### Computed minimum direct gap and effective hole mass of selected crystals that contain arsenic

This table holds calculated minimum direct gap and effective hole mass for 13 crystals that contain arsenic. The calculations were done in the unnamed plane-wave code at the r2SCAN level. Structural relaxation was done beforehand, with PBE.

| crystal | minimum direct gap (eV) | hole mass (mₑ) |
|---|---|---|
| Li4CuAgAs2 (R3m) | 0.312 | 0.131 |
| Ga2In3As2P3 (Cm) | 0.603 | 0.117 |
| Al3GaInAs5 (R3m) | 0.766 | 0.213 |
| Al2Ga3SbAs4 (Imm2) | 0.800 | 0.146 |
| Ga3As2P (Imm2) | 1.064 | 0.138 |
| OsAsP (Pmn2_1) | 1.183 | 1.029 |
| GaAlAs2 (Cm) | 1.284 | 0.212 |
| Al3In2As5 (C2) | 1.328 | 0.190 |
| Al5Sb2As2P (Cm) | 1.446 | 0.346 |
| AlInAsP (R3m) | 1.534 | 0.219 |
| Mg4As2O9 (P-3) | 1.909 | 2.445 |
| AuAsO2 (R-3m) | 1.926 | 1.368 |
| Al3As2P (Imm2) | 1.959 | 0.294 |

No crystal in the table exceeds the minimum direct gap of Al3As2P, which is 1.959 eV, and none falls below that of Li4CuAgAs2, which is 0.312 eV. On the whole, a larger minimum direct gap goes together with a larger effective hole mass in this table. One exception is AlInAsP. Its minimum direct gap is larger than that of OsAsP (1.534 eV against 1.183 eV), and still its effective hole mass, at 0.219 mₑ, is smaller than that of OsAsP, at 1.029 mₑ. We also find the tendency broken for Ga3As2P relative to Al3GaInAs5. Even though the minimum direct gap of Ga3As2P is larger (1.064 eV, against 0.766 eV for Al3GaInAs5), the computed effective hole mass of Ga3As2P, 0.138 mₑ, is smaller than the 0.213 mₑ obtained for Al3GaInAs5. If we separate the 5 crystals that contain gallium from the rest, their mean minimum direct gap is 0.903 eV, against 1.450 eV for the rest. Two crystals of nearly equal minimum direct gap, AuAsO2 at 1.926 eV and Al3As2P at 1.959 eV, have a clearly different effective hole mass, namely 1.368 mₑ and 0.294 mₑ.